Table: Fermi velocities for crystals of three elements

Quantum ESPRESSO calculations with LDA give the Fermi velocities of the 18 crystals of three elements listed here. A note on structures. These were relaxed with PBEsol before the calculations here. The mean atomic mass comes straight from the formula. It is not an output of the calculations.

\begin{tabular}{lrrr}
\hline
crystal & structure & mean atomic mass (u) & mean Fermi velocity (×10⁵ m/s) \\
\hline
Zr2CN & P4/mmm & 52.12 & 7.95 \\
ZrTaC2 & R-3m & 74.05 & 7.20 \\
Pt2SiGe & P4/mmm & 122.72 & 6.78 \\
MgNi2Ge & Heusler & 53.58 & 6.02 \\
In2NiAu & P3m1 & 121.33 & 5.60 \\
InNi2Sb & Heusler & 88.49 & 4.83 \\
Al2CoCu & P4/mmm & 44.11 & 4.44 \\
Ta2CuRu & P4mm & 131.63 & 3.93 \\
HfTiGe2 & Amm2 & 92.90 & 3.83 \\
TiMoN2 & P-3m1 & 42.96 & 3.67 \\
TaAl2Ir & I-4m2 & 106.78 & 3.50 \\
TiNi2Cu & Heusler & 57.20 & 3.34 \\
TaSiC2 & P3m1 & 58.26 & 3.29 \\
NbCo2Rh & P4/mmm & 78.42 & 3.22 \\
Co2PF & R-3m & 41.96 & 2.72 \\
TiCoCu2 & P4mm & 58.47 & 2.68 \\
GaFe2Co & Heusler & 60.09 & 2.37 \\
NiPt2W & P4/mmm & 158.17 & 2.22 \\
\hline
\end{tabular}

Look at the Fermi velocity and mean atomic mass columns side by side. No clear trend appears in this set. Look at the 3 crystals that contain carbon. On average their Fermi velocity is 6.15 ×10⁵ m/s. For all the others it is 3.94 ×10⁵ m/s.